For 11 crystals that contain gallium, the band gaps given below were calculated with PBE in FLEUR. Before these calculations, the geometries were relaxed with rev-vdW-DF2. The mean atomic mass requires no calculation, since the formula alone fixes it.

| crystal | mean atomic mass (u) | band gap (eV) |
|---|---|---|
| GaSBr (Pmmn) | 60.6 | 1.44 |
| GaGe2SbS5 (P3m1) | 55.2 | 0.27 |
| GaGe2SbTe5 (P3m1) | 108.3 | 0.00 |
| GaGe2BiSe5 (P3m1) | 91.0 | 0.15 |
| GaGe2BiTe5 (P3m1) | 118.0 | 0.00 |
| GaN (P6_3/mmc) | 41.9 | 1.38 |
| GaTe (rock salt) | 98.7 | 0.00 |
| Ga2GeTe4 (R-3m) | 103.2 | 0.00 |
| Ga2Ge2Te5 (P-3m1) | 102.5 | 0.00 |
| GaTe (P-6m2) | 98.7 | 0.32 |
| GaTe (R3m) | 98.7 | 0.21 |

Averaged over the 7 crystals that contain tellurium, the band gap is 0.08 eV, against 0.81 eV for the rest. Crystals with a higher mean atomic mass tend to have a smaller band gap. GaTe (P-6m2) is an exception: its mean atomic mass is higher than that of GaGe2BiSe5 (98.7 u against 91.0 u), yet its band gap is larger (0.32 eV against 0.15 eV).